**Calculated minimum optical phonon frequency and mean nearest-neighbour distance of crystals of space group P-6 that contain nitrogen**

For 9 crystals of space group P-6 that contain nitrogen, we calculated the minimum optical phonon frequency and mean nearest-neighbour distance with MACE-MPA-0, using MACE 0.3.16, and the results are collected in the table below. Unlike the other columns, the mean atomic mass comes from the formula rather than from the calculations.

\begin{tabular}{lrrr}
\hline
crystal & min. optical phonon at Γ (cm⁻¹) & mean atomic mass (u) & mean nearest-neighbour distance (Å) \\
\hline
ZrWN2 & 43 & 75.8 & 2.1075 \\
Ta2NbN3 & 81 & 82.8 & 2.0657 \\
TiTaWN3 & 80 & 75.8 & 2.0567 \\
Ta2WN3 & 35 & 98.0 & 2.0478 \\
Ta2MoN3 & 53 & 83.3 & 2.0478 \\
Ta2VN3 & 68 & 75.8 & 2.0391 \\
TaCrWN3 & 24 & 76.5 & 2.0286 \\
VRuN2 & -94 & 45.0 & 1.9705 \\
Hf3Ge3N8 & -115 & 61.8 & 1.9173 \\
\hline
\end{tabular}

In general, the mean nearest-neighbour distance is larger where the minimum optical phonon frequency is higher, although the trend is not strict. The trend does not hold for TiTaWN3 and ZrWN2. Although the minimum optical phonon frequency of TiTaWN3, 80 cm⁻¹, is higher than that of ZrWN2, 43 cm⁻¹, its mean nearest-neighbour distance is smaller, at 2.0567 Å against 2.1075 Å. Of all the entries, Ta2NbN3 reaches the highest minimum optical phonon frequency, 81 cm⁻¹, whereas Hf3Ge3N8 shows the lowest, -115 cm⁻¹. Averaged over the 6 crystals that contain tantalum, the minimum optical phonon frequency is 57 cm⁻¹, compared with -55 cm⁻¹ for the remaining ones.

Where the table lists a negative phonon frequency, this should be read as an imaginary frequency, which means the structure is not stable in this form.